**Computed values: band gap, density of states near the Fermi level and surface energy of films with (110) faces**

The table covers 8 films with (110) faces. Its columns give the band gap, density of states near the Fermi level and surface energy, computed with r2SCAN in VASP.

| crystal | crystal structure | film | band gap (eV) | DOS within 0.2 eV of the Fermi level (states/eV per atom) | surface energy (J/m²) |
|---|---|---|---|---|---|
| Hf2TiC3(110) | I4/mmm | 9.1 Å | 0.00 | 0.1 | 1.79 |
| CoNi3Si4(110) | Pmc2_1 | 8.5 Å | 0.00 | 0.4 | 2.23 |
| TiH2(110) | fluorite | 10.8 Å | 0.00 | 0.5 | 1.72 |
| HfRu(110) | CsCl type | 18.1 Å | 0.00 | 0.4 | 2.57 |
| TaC(110) | zinc blende | 10.2 Å | 0.00 | 0.3 | 2.40 |
| SrSi2(110) | I4_1/amd | 14.0 Å | 0.00 | 0.3 | 0.72 |
| HfAl(110) | Cmcm | 9.3 Å | 0.00 | 0.8 | 2.30 |
| Cr2In(110) | I4/mmm | 4.3 Å | 0.00 | 0.8 | 1.37 |

HfRu(110) has the highest surface energy in the table, at 2.57 J/m². SrSi2(110) has the lowest surface energy, at 0.72 J/m². These crystals show no clear relation between surface energy and density of states near the Fermi level.